Calculated values of surface energy, work function and mean nearest-neighbour distance for films that contain cerium

The table below lists 7 films that contain cerium together with their surface energy, work function and mean nearest-neighbour distance, all of which were calculated with PBEsol in the unnamed plane-wave code.

| crystal | crystal structure | film | surface energy (J/m²) | work function (eV) | mean nearest-neighbour distance (Å) |
|---|---|---|---|---|---|
| Ce2AsN(11-20) | R-3m | 5.6 Å | 1.3 | 3.03 | 2.5084 |
| CeAl3(111) | Cu3Au type | 9.9 Å | 1.3 | 3.47 | 2.8857 |
| CeNiAs(11-20) | P6_3/mmc | 4.0 Å | 1.5 | 3.66 | 2.4622 |
| CeCu2SiGe(100) | I4mm | 4.1 Å | 1.7 | 3.98 | 2.4660 |
| CeGaNi2As(100) | I4mm | 4.1 Å | 1.4 | 4.02 | 2.3654 |
| CeB6(111) | Pm-3m | 4.7 Å | 1.9 | 4.12 | 1.7901 |
| CeCo2Si2(100) | I4/mmm | 7.8 Å | 2.0 | 4.19 | 2.3486 |

Averaged over the 3 crystals that contain arsenic, the surface energy comes to 1.4 J/m². The remaining crystals give a mean of 1.7 J/m². A general trend links the two properties, in that a higher surface energy usually comes with a larger work function. A counterexample is provided by CeNiAs(11-20), whose surface energy of 1.5 J/m² is higher than the 1.4 J/m² of CeGaNi2As(100), while its work function (3.66 eV) is nevertheless smaller than the 4.02 eV of CeGaNi2As(100).